For 14 crystals of three elements, the table gives the degree of spin polarisation near the Fermi level, density of states near the Fermi level and net spin moment per atom. These are calculated values, obtained with r2SCAN in VASP 6.6.1. Before these calculations, the structures were relaxed with a different method, PBE. The mean atomic mass is fixed by the composition, so it is given here without any calculation.

```
crystal           degree of spin polarisation (%)  DOS within 0.2 eV of the Fermi level (states/eV per atom)  mean atomic mass (u)  net moment per atom (μB)
ZrCrF6 (Fm-3m)                             100.00                                                      0.526                 32.15                       0.5
FeNi2O3 (P-3m1)                            100.00                                                      0.493                 36.87                       1.3
TaVO4 (Cmmm)                                99.76                                                      0.330                 49.31                       0.3
AlFe2W (Heusler)                            92.51                                                      0.704                 80.63                       0.2
Fe2CoPt (P2/m)                              66.08                                                      0.795                 91.43                       2.0
Fe4Co3Pt (Cmmm)                             63.22                                                      0.714                 74.41                       2.3
InCo2Ni (I4/mmm)                            55.16                                                      0.730                 72.84                       1.0
CaMnSi (P4/nmm)                             44.23                                                      0.664                 41.03                       0.8
Ru6GePb (P-6m2)                             38.23                                                      0.906                110.78                       0.6
Cr2MoPb6 (C222)                             23.93                                                      0.736                160.35                       1.0
Mn3GaC (Pm-3m)                              20.39                                                      0.577                 49.31                       1.7
TiTaAl4 (F222)                              17.77                                                      0.803                 56.12                       0.2
CoNi3B2 (Fmm2)                              16.38                                                      0.579                 42.77                       0.3
FeMoB2 (I4_1md)                             16.14                                                      0.379                 43.35                       0.5
```

Knowing the mean atomic mass of a crystal in this table tells us little about its net spin moment per atom. Splitting the table in two, we find a mean net spin moment per atom of 1.4 μB for the 4 crystals that contain cobalt and of 0.7 μB for the rest.